### Computed maximum zone-centre phonon frequency without LO shift and transverse speed of sound for crystals of three elements

For each of 14 crystals of three elements, the table shows the maximum zone-centre phonon frequency without LO shift and transverse speed of sound. These are calculated values (PBE, VASP).

```
crystal          structure  max. phonon at Γ, no LO shift (cm⁻¹)  transverse speed of sound (km/s)
Al3BN4               P-43m                                 752.2                             6.671
ZrTiN2              P4/mmm                                 551.8                             5.107
WMoSi4                C2/m                                 427.4                             4.820
TaVC2               P4/mmm                                 671.1                             4.552
CaMg7Si4             P-43m                                 314.6                             4.388
NiRuSi2               P2_1                                 424.8                             3.620
AlCoCu                I4mm                                 312.9                             3.249
InFeO3    cubic perovskite                                 570.6                             3.132
AlIn4As5                Cm                                 322.6                             2.328
BiAsO4                Cmcm                                 850.9                             2.117
Pb4Se3S              Pm-3m                                  87.7                             1.868
GaCuSi        half-Heusler                                 258.3                             1.615
CsPbCl3   cubic perovskite                                 107.5                             1.546
KHgCl3    cubic perovskite                                 214.4                             1.524
```

The maximum zone-centre phonon frequency without LO shift is highest for BiAsO4 (850.9 cm⁻¹) and lowest for Pb4Se3S (87.7 cm⁻¹). Ordering the crystals by rising transverse speed of sound puts them roughly in order of rising maximum zone-centre phonon frequency without LO shift too. WMoSi4 and BiAsO4 go against this. WMoSi4 has the higher transverse speed of sound (4.820 km/s against 2.117 km/s), yet its maximum zone-centre phonon frequency without LO shift is lower (427.4 cm⁻¹ against 850.9 cm⁻¹). CaMg7Si4 and InFeO3 break the pattern too. With 4.388 km/s, CaMg7Si4 has the higher transverse speed of sound of the two, while InFeO3 has 3.132 km/s. Even so, CaMg7Si4 has the lower maximum zone-centre phonon frequency without LO shift: 314.6 cm⁻¹, compared with 570.6 cm⁻¹ for InFeO3.